**Computed formation energy, density and maximum zone-centre phonon frequency without LO shift of crystals that contain manganese**

SevenNet 0.13.0 calculations at the SevenNet-l3i5 level provide the formation energy, density and maximum zone-centre phonon frequency without LO shift listed here for 10 crystals that contain manganese.

```
crystal	formation energy (eV/atom)	density (g/cm³)	max. phonon at Γ, no LO shift (cm⁻¹)
MnFeB8 (P2/m)	-0.256	4.509	924
Mn2GaB2 (Cmmm)	-0.397	7.164	818
MnCoB2 (Pmn2_1)	-0.431	6.988	647
Mn2GaB (Pmn2_1)	-0.088	7.208	632
MnAlNi (P6_3/mmc)	-0.426	6.346	367
NbMn2Al (Heusler)	-0.294	7.024	340
MnCoNi6 (P4/mmm)	-0.028	8.741	288
Mn3Ni7PdPt (Pmmm)	-0.106	9.982	273
MnFe5Co (Cm)	-0.042	8.192	256
MnAg2Sn (Heusler)	0.119	8.605	125
```

Of all entries, MnFeB8 has the highest maximum zone-centre phonon frequency without LO shift, at 924 cm⁻¹, and MnAg2Sn the lowest, at 125 cm⁻¹. Where the maximum zone-centre phonon frequency without LO shift is higher, the density tends to be lower. One exception is Mn2GaB2: its maximum zone-centre phonon frequency without LO shift is higher than that of MnAlNi (818 cm⁻¹ against 367 cm⁻¹), yet its density is higher (7.164 g/cm³ against 6.346 g/cm³). A mean maximum zone-centre phonon frequency without LO shift of 755 cm⁻¹ is found for the 4 crystals that contain boron, against 275 cm⁻¹ for the others.